## Table of mean nearest-neighbour distance and surface energy for films with (100) faces

The table lists the mean nearest-neighbour distance and surface energy of 13 films with (100) faces, calculated with PET-OMat-S in UPET.

| crystal | crystal structure | film | mean nearest-neighbour distance (Å) | surface energy (J/m²) |
|---|---|---|---|---|
| KMgSb(100) | P4/nmm | 4.8 Å | 3.0165 | 0.3 |
| BaAg2Ge2(100) | I4/mmm | 9.1 Å | 2.7760 | 0.6 |
| ZnCd4Te5(100) | Imm2 | 6.9 Å | 2.7537 | 0.2 |
| Hf2Si(100) | I4/mcm | 9.8 Å | 2.6934 | 2.4 |
| SrHfRu2Ge2(100) | Pmn2_1 | 6.6 Å | 2.5819 | 1.1 |
| Al5Ni(100) | C2/m | 13.3 Å | 2.5815 | 0.7 |
| LaGa2Ni(100) | Cmmm | 4.3 Å | 2.5318 | 1.0 |
| Al4CuRu(100) | I422 | 11.9 Å | 2.5160 | 1.6 |
| SrNiCuAs2(100) | I-4m2 | 4.1 Å | 2.4809 | 0.7 |
| Al4GaAs5(100) | Imm2 | 8.1 Å | 2.4589 | 0.7 |
| TiSi(100) | Pnma | 6.5 Å | 2.4588 | 2.3 |
| Co2Si(100) | Pnma | 7.3 Å | 2.3049 | 2.3 |
| Ni2B(100) | I4/mcm | 9.8 Å | 2.0412 | 2.7 |

Crystals with a higher surface energy tend to have a smaller mean nearest-neighbour distance, though not without exceptions. One departure from this is found for Hf2Si(100) compared with Al4GaAs5(100). The surface energy is higher for Hf2Si(100) (2.4 J/m² against 0.7 J/m²), but the mean nearest-neighbour distance is larger (2.6934 Å against 2.4589 Å). For SrHfRu2Ge2(100), a higher surface energy is obtained than for SrNiCuAs2(100) (1.1 J/m² against 0.7 J/m²). Even so, the mean nearest-neighbour distance of SrHfRu2Ge2(100) (2.5819 Å) is larger than that of SrNiCuAs2(100) (2.4809 Å), so this pair runs counter to the tendency as well. Of the crystals listed, KMgSb(100) has the largest mean nearest-neighbour distance, at 3.0165 Å, and Ni2B(100) the smallest, at 2.0412 Å.